Exercise: comparing band gaps across crystals that contain zinc

We start from a table of 10 crystals that contain zinc. The columns give the band gaps, which were obtained from PBEsol calculations run in Quantum ESPRESSO 7.5. The atomic positions and cell shapes were taken from a relaxation with PBE. One column is different: the mean atomic mass is simply taken from the formula of each crystal.

| crystal | structure | band gap (eV) | mean atomic mass (u) |
|---|---|---|---|
| ZnSiN2 | Pna2_1 | 3.158 | 30.37 |
| ZnGeSn2O4 | Cm | 1.227 | 54.93 |
| ZnIn2O4 | spinel | 1.085 | 51.29 |
| Zn3CdSe4 | P3m1 | 0.618 | 78.05 |
| ZnCd3Sn2Se5S | P3m1 | 0.396 | 88.91 |
| ZnCdHgTe3 | P3m1 | 0.000 | 126.86 |
| Sr3ZnFe2O6 | P4/mmm | 0.000 | 44.66 |
| ZnGaHgAs2 | P2/m | 0.000 | 97.11 |
| La2MgZn | P4/mmm | 0.000 | 91.88 |
| ZnHg4S5 | R3m | 0.000 | 102.80 |

If we pick out the 3 crystals that contain mercury, their mean band gap is 0.000 eV, compared with 0.926 eV for the remaining ones. In most rows, the mean atomic mass is lower when the band gap is larger. This is a tendency rather than a strict rule. Compare Zn3CdSe4 and Sr3ZnFe2O6. Zn3CdSe4 has the larger band gap, 0.618 eV against 0.000 eV. But its mean atomic mass, 78.05 u, is higher than the 44.66 u of Sr3ZnFe2O6. Some of the crystals in this list exist only on paper. Calculations of this kind do not settle whether all of them can be made.